Below are formation energies of 9 crystals that contain arsenic. None of the values is measured. They were computed in GPAW with PBEsol. Mean atomic mass is derived from the formula. It is not an output of the calculations.

```json
[
  {"crystal": "Al2InSbAs2 (Imm2)", "mean atomic mass (u)": 73, "formation energy (eV/atom)": -0.25},
  {"crystal": "GaIn3SbAs3 (Pmm2)", "mean atomic mass (u)": 95, "formation energy (eV/atom)": -0.16},
  {"crystal": "AlGa2In3As6 (P-4m2)", "mean atomic mass (u)": 80, "formation energy (eV/atom)": -0.26},
  {"crystal": "Mg3Pd3As4 (P-43m)", "mean atomic mass (u)": 69, "formation energy (eV/atom)": -0.29},
  {"crystal": "Sr3Zn6Sb2As4 (C2/m)", "mean atomic mass (u)": 80, "formation energy (eV/atom)": -0.58},
  {"crystal": "Mg2Pb3As3 (P4mm)", "mean atomic mass (u)": 112, "formation energy (eV/atom)": -0.02},
  {"crystal": "Hg2BiSbAs2 (Pc)", "mean atomic mass (u)": 147, "formation energy (eV/atom)": 0.08},
  {"crystal": "Ga3Bi2As (Imm2)", "mean atomic mass (u)": 117, "formation energy (eV/atom)": -0.06},
  {"crystal": "Cd3AsP (Cmme)", "mean atomic mass (u)": 89, "formation energy (eV/atom)": 0.13}
]
```

Sorting by mean atomic mass roughly sorts by formation energy too. The crystals with a higher mean atomic mass mostly show a higher formation energy. The trend fails for Ga3Bi2As and Cd3AsP. By mean atomic mass, Ga3Bi2As is ahead: 117 u against 89 u. By formation energy, the result is lower for Ga3Bi2As: −0.06 eV/atom against 0.13 eV/atom. No crystal here exceeds Cd3AsP in formation energy, at 0.13 eV/atom. None falls below Sr3Zn6Sb2As4, at −0.58 eV/atom.

These calculations do not show whether all of these crystals can be made. Some exist only on paper.